Each row is one of 16 point defects in crystals that contain cobalt. The columns give distance to the site's neighbours and density of states near the Fermi level. Every value was calculated with r2SCAN, using VASP 6.6.1.

\begin{tabular}{lrrrr}
\hline
crystal & crystal structure & defect & mean distance to neighbours (Å) & DOS within 0.4 eV of the Fermi level (states/eV per atom) \\
\hline
NbCo2 & cubic Laves & W-doped, cell of 24 atoms & 2.7681 & 1.45 \\
ZrCo2 & cubic Laves & 12.5\% Nb & 2.8302 & 1.22 \\
Nb2Co3Ru3 & P-4m2 & 8.33\% Au & 2.7193 & 0.94 \\
CoNiPt & P3m1 & 25\% Pd & 2.6553 & 0.90 \\
CoPt & P4/mmm & Ru-doped, cell of 32 atoms & 2.6857 & 0.84 \\
TiCo6W & P4/mmm & Hf-doped, cell of 32 atoms & 2.5690 & 0.83 \\
TaNbCo3Cu3 & P-6m2 & 16.7\% Mn & 2.5731 & 0.62 \\
CoCuSn2 & P-3m1 & 11.1\% Zn & 2.6959 & 0.58 \\
Co2NiS4 & spinel & 12.5\% P & 2.2343 & 0.56 \\
Hf4Co7Ge6 & Im-3m & 14.3\% Ni & 2.5051 & 0.55 \\
CoPtO2 & R-3m & Se-doped, cell of 28 atoms & 2.0234 & 0.42 \\
Al4CoNi3 & Pmmm & 16.7\% Ag & 2.5669 & 0.41 \\
Co3NiSi4 & R3 & 12.5\% Al & 2.5493 & 0.28 \\
Co2NiPtSi4 & Pm & 12.5\% Al & 2.5074 & 0.28 \\
Al5Co2 & P6\_3/mmc & Sn-doped, cell of 28 atoms & 2.6524 & 0.28 \\
CoNi2Si6 & I4/mmm & Ga-doped, cell of 36 atoms & 2.3721 & 0.16 \\
\hline
\end{tabular}

The distance to the site's neighbours and the density of states near the Fermi level tend to rise together. Crystals with a larger distance to the site's neighbours mostly have a higher density of states near the Fermi level. Sn-doped Al5Co2 and Co2NiS4 with 12.5% P form an exception. Sn-doped Al5Co2 has a larger distance to the site's neighbours (2.6524 Å against 2.2343 Å). Its density of states near the Fermi level is lower all the same (0.28 states/eV per atom against 0.56 states/eV per atom).

One more case is Co3NiSi4 with 12.5% Al against Se-doped CoPtO2. For distance to the site's neighbours, Co3NiSi4 with 12.5% Al has 2.5493 Å and Se-doped CoPtO2 has 2.0234 Å. For density of states near the Fermi level, Co3NiSi4 with 12.5% Al has 0.28 states/eV per atom and Se-doped CoPtO2 has 0.42 states/eV per atom. Co3NiSi4 with 12.5% Al thus combines the larger distance to the site's neighbours with the lower density of states near the Fermi level. CoNiPt with 25% Pd and Sn-doped Al5Co2 match closely in distance to the site's neighbours (2.6553 Å, 2.6524 Å). They part clearly in density of states near the Fermi level (0.90 states/eV per atom, 0.28 states/eV per atom). Mean density of states near the Fermi level: 0.24 states/eV per atom for the 3 crystals that contain silicon, 0.74 states/eV per atom for all others.